## Table of distance to the site's neighbours and substitution energy for point defects in crystals that contain gallium

The table below lists the distance to the site's neighbours and substitution energy of 9 point defects in crystals that contain gallium, all calculated with PBEsol in the unnamed code.

| crystal | crystal structure | defect | mean distance to neighbours (Å) | substitution energy (eV) |
|---|---|---|---|---|
| Al3GaO6 | Cm | Zn-doped, cell of 30 atoms | 2.076 | 6.1 |
| Ga4CdO7 | C2/c | Hg-doped, cell of 24 atoms | 2.171 | 5.8 |
| InGaZnO4 | R3m | Au-doped, cell of 28 atoms | 2.214 | 4.8 |
| GaN | zinc blende | F-doped, cell of 32 atoms | 2.229 | 0.3 |
| GaP | zinc blende | Re-doped, cell of 32 atoms | 2.276 | 2.5 |
| GaIn3P4 | Cm | Ti-doped, cell of 32 atoms | 2.404 | 0.0 |
| LaGa2PtIr | Cmme | Cu-doped, cell of 30 atoms | 2.447 | 1.5 |
| GaInAs2 | R3m | Cd-doped, cell of 28 atoms | 2.617 | 0.8 |
| Zr3Nb2Ga3 | P6_3/mcm | Zn-doped, cell of 32 atoms | 2.865 | 1.1 |

The distance to the site's neighbours generally moves against the substitution energy. Crystals with a higher substitution energy mostly show a smaller distance to the site's neighbours, even if not all of them do. Not every crystal fits. Cu-doped LaGa2PtIr has a substitution energy of 1.5 eV and F-doped GaN one of 0.3 eV, so the substitution energy of Cu-doped LaGa2PtIr is higher. Yet the distance to the site's neighbours of Cu-doped LaGa2PtIr is larger: 2.447 Å against 2.229 Å. Of all the crystals here, Zn-doped Zr3Nb2Ga3 has the largest distance to the site's neighbours (2.865 Å) and Zn-doped Al3GaO6 the smallest (2.076 Å). Split the table in two. The 3 crystals that contain oxygen average 2.154 Å in distance to the site's neighbours, the others 2.473 Å. These are neutral defects, and any atom added or removed is exchanged with its pure element.